For 8 crystals that contain strontium, the volume per atom and band gap were calculated with AM05, using VASP 6.6.1. The results are given in the table below.

```
crystal                    volume per atom (Å³)  band gap (eV)
Sr2TaAlO6 (Fm-3m)                        11.803           3.60
SrSnO3 (cubic perovskite)                13.472           1.29
Sr2SnPbO6 (I4/m)                         14.149           0.86
SrNbSeO2 (P4/mmm)                        17.169           0.00
SrAl2InAs (P3m1)                         25.291           0.00
Sr2TiSnO6 (P4/mmm)                       12.724           1.85
Sr2ZrPbO6 (P4/mmm)                       14.633           0.75
SrCaHf2O6 (P4/mmm)                       13.604           3.67
```

Of the crystals in the table, SrAl2InAs has the largest volume per atom, at 25.291 Å³, and Sr2TaAlO6 has the smallest, at 11.803 Å³. In most cases, a larger volume per atom goes together with a smaller band gap. Comparing SrCaHf2O6 with Sr2TiSnO6 shows an exception. The volume per atom of SrCaHf2O6 is larger (13.604 Å³ against 12.724 Å³), while its band gap is larger (3.67 eV against 1.85 eV).